# Computed gap between filled and empty levels and maximum atomic spin moment for point defects in crystals that contain oxygen

Using the unnamed code and B3LYP, we obtained the gap between filled and empty levels and maximum atomic spin moment of 8 point defects in crystals that contain oxygen, listed in the table that follows. The geometries used throughout were relaxed beforehand with PBE, a different method from the one used for the properties.

| crystal | crystal structure | defect | gap between filled and empty levels (eV) | max. spin moment of an atom (μB) |
|---|---|---|---|---|
| MgCoO2 | Pmn2_1 | Co-on-Mg antisite, cell of 32 atoms | 3.070 | 2.49 |
| Ba2CaMoO6 | I4/m | Mo vacancy, cell of 39 atoms | 1.785 | 0.93 |
| NbVZnCdO7 | P1 | Bi-doped, cell of 44 atoms | 1.121 | 0.63 |
| Ga3InO6 | R3 | In vacancy, cell of 39 atoms | 1.294 | 0.61 |
| MgZnO2 | Cm | N-doped, cell of 32 atoms | 2.330 | 0.60 |
| Zn2SnO4 | spinel | 12.5% N | 0.000 | 0.57 |
| ZrHfGe2O8 | I-4 | Bi-doped, cell of 24 atoms | 1.278 | 0.17 |
| Mg2SiGeO6 | R3 | Ga-doped, cell of 40 atoms | 0.000 | 0.10 |

Broadly, where the maximum atomic spin moment is larger, the gap between filled and empty levels is larger too. Bi-doped NbVZnCdO7 and N-doped MgZnO2 run against this pattern. Bi-doped NbVZnCdO7 has the larger maximum atomic spin moment (0.63 μB vs. 0.60 μB), and still its gap between filled and empty levels, 1.121 eV, is smaller than the 2.330 eV found for N-doped MgZnO2.